## Worked example: band gap and formation energy of crystals of space group P-4m2

The table below lists the band gap and formation energy of 10 crystals of space group P-4m2, all calculated with MS2 in GPAW 26.7.0.

```
crystal,band gap (eV),formation energy (eV/atom)
Na2LiInP2,0.96,-0.5357
Ge3C,0.00,0.5402
CuAgBr2,0.57,-0.2106
GaInN2,0.27,-0.1463
InBP2,0.58,0.0246
SiGeSn2,0.37,0.1099
InCuSe2,0.00,-0.3891
SiGe3,0.70,0.0246
CuAgCl2,0.39,-0.3109
CuAgI2,1.29,-0.1712
```

The band gap does not follow the formation energy in any obvious way here.